Computed formation energy and net spin moment per atom across crystals that contain cobalt

For 17 crystals that contain cobalt, the formation energy and net spin moment per atom were calculated in VASP 6.6.1 at the PBEsol level and are listed below. The mean atomic mass is not a calculated result. It follows directly from the formula.

| crystal | formation energy (eV/atom) | net moment per atom (μB) | mean atomic mass (u) |
|---|---|---|---|
| Fe2Co3Pd (P3m1) | 0.11 | 1.726 | 66 |
| FeCoPd (Imm2) | 0.06 | 1.593 | 74 |
| In2Co2NiAu (P3m1) | 0.05 | 0.272 | 101 |
| In2Co3Te2 (R-3m) | 0.02 | 0.288 | 95 |
| Fe7Co (P2/m) | 0.00 | 2.207 | 56 |
| Fe7Co (Immm) | -0.01 | 2.219 | 56 |
| Fe3Co4Pt (P4/mmm) | -0.02 | 1.901 | 75 |
| FeCoNi2 (Cmmm) | -0.03 | 1.397 | 58 |
| Fe2CoNi4Pt (Pmmm) | -0.11 | 1.280 | 75 |
| ZrCo2SnH6 (Amm2) | -0.14 | 0.046 | 33 |
| CoRu5Si2Ge (Amm2) | -0.24 | 0.182 | 77 |
| Ta3AlCo8 (R3m) | -0.28 | 0.152 | 87 |
| CrAl2FeCo4 (R-3m) | -0.29 | 1.000 | 50 |
| Co3Ni3Si2Ge (Pm) | -0.40 | 0.182 | 54 |
| TiCoGe (P31m) | -0.67 | 0.041 | 60 |
| Li4Fe3CoS8 (R-3m) | -0.76 | 0.188 | 32 |
| Cr2CoNiO8 (C2/m) | -1.51 | 0.083 | 29 |

- The largest net spin moment per atom in the table belongs to Fe7Co (Immm) (2.219 μB), the smallest to TiCoGe (0.041 μB).
- Where net spin moment per atom is larger, formation energy is usually higher too.
- Against the tendency, Li4Fe3CoS8 shows a larger net spin moment per atom than ZrCo2SnH6 (0.188 μB vs. 0.046 μB), while its formation energy is lower (-0.76 eV/atom vs. -0.14 eV/atom).
- Fe7Co (Immm) and FeCoPd form a further exception. Fe7Co (Immm) has the larger net spin moment per atom (2.219 μB against 1.593 μB), yet its formation energy (-0.01 eV/atom) is lower than that of FeCoPd (0.06 eV/atom).
- Averaged over the 9 crystals that contain iron, the net spin moment per atom is 1.501 μB, against 0.156 μB for the rest.